### A survey of density of states near the Fermi level, lattice parameter a and formation energy in crystals of space group P-6m2 that contain sulfur

What follows is a table of 12 crystals of space group P-6m2 that contain sulfur, each given with its density of states near the Fermi level, lattice parameter a and formation energy. None of these figures was measured: they come from calculations with rev-vdW-DF2, carried out in VASP.

<table>
<tr><th>crystal</th><th>DOS within 0.2 eV of the Fermi level (states/eV per atom)</th><th>a (Å)</th><th>formation energy (eV/atom)</th></tr>
<tr><td>VReS4</td><td>0.957</td><td>3.1732</td><td>-0.74</td></tr>
<tr><td>TiMoS4</td><td>0.279</td><td>3.2388</td><td>-1.17</td></tr>
<tr><td>TaFeS4</td><td>0.653</td><td>3.2465</td><td>-0.80</td></tr>
<tr><td>FeSbTe2S2</td><td>0.649</td><td>3.2653</td><td>-0.04</td></tr>
<tr><td>Ni2SeSO</td><td>0.745</td><td>3.2682</td><td>-0.37</td></tr>
<tr><td>TiReSe2S2</td><td>0.578</td><td>3.3527</td><td>-0.70</td></tr>
<tr><td>Ti2SeSO</td><td>0.695</td><td>3.3629</td><td>-1.89</td></tr>
<tr><td>HfTaSe2S2</td><td>0.550</td><td>3.4711</td><td>-1.12</td></tr>
<tr><td>HfWTe2S2</td><td>0.481</td><td>3.5213</td><td>-0.79</td></tr>
<tr><td>ReSnTe2S2</td><td>0.540</td><td>3.6357</td><td>-0.06</td></tr>
<tr><td>BePbSeS</td><td>0.202</td><td>3.7423</td><td>-0.48</td></tr>
<tr><td>MgPbS2</td><td>0.220</td><td>4.0814</td><td>-0.82</td></tr>
</table>

Crystals with a larger lattice parameter a tend, on the whole, to have a lower density of states near the Fermi level. One departure from the rule concerns Ti2SeSO and TiMoS4. Although Ti2SeSO has the larger lattice parameter a (3.3629 Å, compared with 3.2388 Å), its density of states near the Fermi level of 0.695 states/eV per atom is higher than the 0.279 states/eV per atom of TiMoS4.